**Bulk modulus, formation energy and elastic constant C33 of crystals of space group P-6m2**

Below are the bulk modulus, formation energy and elastic constant C33 of 11 crystals of space group P-6m2. They were calculated with PET-MAD-S 1.6. The program was UPET.

```
crystal    bulk modulus (GPa)  formation energy (eV/atom)  C33 (GPa)
InAg2Sb                    63                      0.0444        120
La2Se2S                    46                     −2.0926        106
InAu2Sb                    84                     −0.1539        141
Ta2SeS                    154                     −0.5549        232
InPd2Sb                   101                     −0.4861        151
Ti4AlBiC2                 126                     −0.7141        226
TaMo3As4                  171                     −0.3450        411
W2SiGe                    218                      0.0786        478
Ta2NbCN2                  273                     −1.0713        662
InCu2Sb                    83                     −0.0257        138
Rb4PCl                     13                     −0.8735         18
```

The elastic constant C33 ranges from 18 GPa for Rb4PCl to 662 GPa for Ta2NbCN2. Sorted by elastic constant C33, the crystals stand in the same order as sorted by bulk modulus. There is no exception. Of the crystals in the table, 3 contain tantalum. For these, the elastic constant C33 averages 435 GPa. For the rest, it averages 172 GPa.